### Table of band gaps for crystals that contain gallium

Calculations with MGGAC in VASP gave the band gaps of 6 crystals that contain gallium. The table shows the results. Before these calculations, the structures were relaxed with a different method, r2SCAN. The mean atomic mass is not a calculated result. It follows from the formula.

| crystal | mean atomic mass (u) | band gap (eV) |
|---|---|---|
| Al2GaSbN2 (Cm) | 46 | 0.0 |
| Ga6AsPN4 (P3m1) | 48 | 0.0 |
| GaAgSe2 (P3m1) | 84 | 0.9 |
| Ga3AsP2 (Imm2) | 58 | 2.1 |
| AlGa2As3 (I-4m2) | 65 | 2.2 |
| Al2GaN3 (P4/nmm) | 28 | 3.5 |

There is no clear trend between the mean atomic mass and the band gap among these crystals.